## Calculated electron affinity and minimum direct gap of single layers

For 11 single layers, the electron affinity and minimum direct gap listed here were calculated with revTPSS, using VASP 6.6.1. Prior to the calculations, PBE+D3(BJ) was used to relax the crystal structures.

| crystal | electron affinity (eV) | minimum direct gap (eV) |
|---|---|---|
| BiClO | 4.65 | 3.5 |
| SnO | 2.95 | 2.8 |
| PtO2 | 5.18 | 2.3 |
| SnS2 | 5.15 | 1.9 |
| InSe | 4.30 | 1.9 |
| WMoS4 | 4.03 | 1.8 |
| HfSe2 | 5.02 | 1.5 |
| Bi2Sb2Te3S3 | 4.70 | 1.2 |
| ZrHfS4 | 5.29 | 1.2 |
| ZrSnS4 | 6.25 | 1.0 |
| GeSn2Se6 | 5.46 | 0.4 |

Where the minimum direct gap is larger, the electron affinity is usually smaller. Against this tendency, PtO2 has a larger minimum direct gap than WMoS4 (2.3 eV against 1.8 eV) but a larger electron affinity (5.18 eV against 4.03 eV).